We calculated the gap between filled and empty levels, maximum shift of a host atom and outward shift of the neighbours of 14 sulfur vacancies at the PBEsol level with GPAW 26.7.0. The values are listed in the table below.

```json
[
  {"crystal": "CdS", "crystal structure": "rock salt", "defect": "S vacancy, cell of 31 atoms", "gap between filled and empty levels (eV)": 0.000, "max. shift of a host atom (Å)": 0.075, "mean outward shift of neighbours (Å)": 0.1},
  {"crystal": "Sn3Se2S", "crystal structure": "P-3m1", "defect": "S vacancy, cell of 23 atoms", "gap between filled and empty levels (eV)": 0.000, "max. shift of a host atom (Å)": 0.129, "mean outward shift of neighbours (Å)": -0.1},
  {"crystal": "Zr2HfS6", "crystal structure": "P-3m1", "defect": "S vacancy (next to 1 Hf, 3 S and 3 Zr), cell of 35 atoms", "gap between filled and empty levels (eV)": 0.000, "max. shift of a host atom (Å)": 0.664, "mean outward shift of neighbours (Å)": -0.2},
  {"crystal": "Ge2TeS", "crystal structure": "R3m", "defect": "S vacancy, cell of 27 atoms", "gap between filled and empty levels (eV)": 0.000, "max. shift of a host atom (Å)": 0.136, "mean outward shift of neighbours (Å)": -0.1},
  {"crystal": "S", "crystal structure": "P3_121", "defect": "S vacancy, cell of 23 atoms", "gap between filled and empty levels (eV)": 0.132, "max. shift of a host atom (Å)": 0.323, "mean outward shift of neighbours (Å)": -0.1},
  {"crystal": "Rb2Li2SeS", "crystal structure": "P2_1/m", "defect": "S vacancy, cell of 23 atoms", "gap between filled and empty levels (eV)": 0.957, "max. shift of a host atom (Å)": 0.082, "mean outward shift of neighbours (Å)": 0.1},
  {"crystal": "As2S3", "crystal structure": "–", "defect": "S vacancy (site 1 of 2), sheet, cell of 29 atoms", "gap between filled and empty levels (eV)": 1.085, "max. shift of a host atom (Å)": 0.231, "mean outward shift of neighbours (Å)": 0.0},
  {"crystal": "Zn3BeSeS3", "crystal structure": "R3m", "defect": "S vacancy (next to 3 Be and 1 Zn), cell of 31 atoms", "gap between filled and empty levels (eV)": 1.329, "max. shift of a host atom (Å)": 0.800, "mean outward shift of neighbours (Å)": 0.0},
  {"crystal": "Zn3SeS2", "crystal structure": "P3m1", "defect": "S vacancy (site 1 of 4), cell of 35 atoms", "gap between filled and empty levels (eV)": 1.462, "max. shift of a host atom (Å)": 0.528, "mean outward shift of neighbours (Å)": -0.2},
  {"crystal": "Na3TaS4", "crystal structure": "P-43m", "defect": "S vacancy, cell of 31 atoms", "gap between filled and empty levels (eV)": 1.500, "max. shift of a host atom (Å)": 0.280, "mean outward shift of neighbours (Å)": 0.3},
  {"crystal": "MgZn2S3", "crystal structure": "P3m1", "defect": "S vacancy (next to 4 Zn), cell of 23 atoms", "gap between filled and empty levels (eV)": 1.530, "max. shift of a host atom (Å)": 0.619, "mean outward shift of neighbours (Å)": -0.2},
  {"crystal": "ZnS", "crystal structure": "Imm2", "defect": "S vacancy, +0.75% biaxial strain in the (110) plane, cell of 31 atoms", "gap between filled and empty levels (eV)": 2.163, "max. shift of a host atom (Å)": 0.569, "mean outward shift of neighbours (Å)": -0.2},
  {"crystal": "LiGaS2", "crystal structure": "Pna2_1", "defect": "S vacancy (site 2 of 2), cell of 31 atoms", "gap between filled and empty levels (eV)": 2.374, "max. shift of a host atom (Å)": 0.944, "mean outward shift of neighbours (Å)": 0.1},
  {"crystal": "LiHS", "crystal structure": "Pmc2_1", "defect": "S vacancy (site 1 of 2), cell of 23 atoms", "gap between filled and empty levels (eV)": 3.629, "max. shift of a host atom (Å)": 1.527, "mean outward shift of neighbours (Å)": -1.5}
]
```

A mean gap between filled and empty levels of 2.320 eV is found for the 3 crystals that contain lithium, and a mean of 0.836 eV for all others. The maximum shift of a host atom and the gap between filled and empty levels are positively correlated in this set, in that a larger maximum shift of a host atom usually goes together with a larger gap between filled and empty levels. The S vacancy in Zr2HfS6 and the S vacancy in Na3TaS4 provide a counterexample. The maximum shift of a host atom of the S vacancy in Zr2HfS6 is larger (0.664 Å against 0.280 Å), but the gap between filled and empty levels of the S vacancy in Zr2HfS6 is smaller (0.000 eV against 1.500 eV). Another such case involves the S vacancy in Zn3BeSeS3 and the S vacancy in ZnS. Here the S vacancy in Zn3BeSeS3 has the larger maximum shift of a host atom (0.800 Å versus 0.569 Å), whereas its gap between filled and empty levels (1.329 eV) is smaller than that of the S vacancy in ZnS (2.163 eV).